Table of change in volume per atom, substitution energy and density of states near the Fermi level for point defects in crystals that contain carbon

Each row of the table corresponds to one of 10 point defects in crystals that contain carbon and gives its change in volume per atom, substitution energy and density of states near the Fermi level. The values were calculated with PBEsol using the unnamed code.

```
crystal    crystal structure                      defect  change in volume (%)  substitution energy (eV)  DOS within 0.4 eV of the Fermi level (states/eV per atom)
VSiC2                   P3m1  Ga-doped, cell of 48 atoms                  0.72                       1.3                                                       0.39
Ta2Nb4C3                  Cm  Mo-doped, cell of 27 atoms                 -0.67                       0.5                                                       0.43
Si3Ge3SnC               Pmm2   N-doped, cell of 32 atoms                  0.75                      -1.7                                                       0.18
Ta2GaC              P6_3/mmc  Zn-doped, cell of 32 atoms                  0.06                       0.5                                                       0.35
Zr2Al4C5                R-3m   N-doped, cell of 33 atoms                 -0.86                      -3.5                                                       0.12
TaSi4C5                 P3m1  Ga-doped, cell of 40 atoms                 -0.87                      -0.1                                                       0.11
TaC                rock salt  Cr-doped, cell of 32 atoms                 -1.07                       2.0                                                       0.35
V2GaC               P6_3/mmc  Al-doped, cell of 32 atoms                  0.11                       0.1                                                       0.56
Nb2C               CdI2 type  Mn-doped, cell of 27 atoms                 -1.59                       1.3                                                       0.51
Ta2CN                 Cmc2_1   B-doped, cell of 32 atoms                  1.15                       3.7                                                       0.58
```

The substitution energies and densities of states near the Fermi level in the table broadly rise together, so that a crystal with a higher substitution energy usually also has a higher density of states near the Fermi level. An example that runs the other way is Cr-doped TaC, whose substitution energy of 2.0 eV is higher than the 0.1 eV of Al-doped V2GaC, while its density of states near the Fermi level, 0.35 states/eV per atom, is lower than the 0.56 states/eV per atom found for Al-doped V2GaC.

Of all entries, B-doped Ta2CN has the highest density of states near the Fermi level, at 0.58 states/eV per atom, while Ga-doped TaSi4C5 has the lowest density of states near the Fermi level, at 0.11 states/eV per atom. Taken together, the 3 crystals in the table that contain silicon reach a mean density of states near the Fermi level of 0.23 states/eV per atom, while the others average 0.41 states/eV per atom. Only neutral defects are included, and their energies are stated for atoms exchanged with the pure elements.